Computed effective hole mass and band gap of crystals that contain strontium

We run LDA calculations in GPAW on 6 crystals that contain strontium and collect their effective hole mass and band gap in the table below. The geometry comes from another method: we relax each crystal structure with PBE before computing anything else. The formula alone fixes the mean atomic mass, so that column needs no calculation.

```
crystal,hole mass (mₑ),mean atomic mass (u),band gap (eV)
SrPb2Cl6 (I4/mmm),2.57,79.41,1.68
Sr3Se2S (P-6m2),0.86,75.48,2.07
SrF2 (Pnma),2.12,41.87,6.62
SrSnSe2 (R-3m),0.33,91.07,0.96
SrYGaO4 (I4mm),1.50,44.32,3.67
SrMgBr4 (R-3m),1.17,71.92,2.27
```

Here band gap and mean atomic mass put the crystals in exactly opposite orders. The band gap runs from 0.96 eV for SrSnSe2 up to 6.62 eV for SrF2.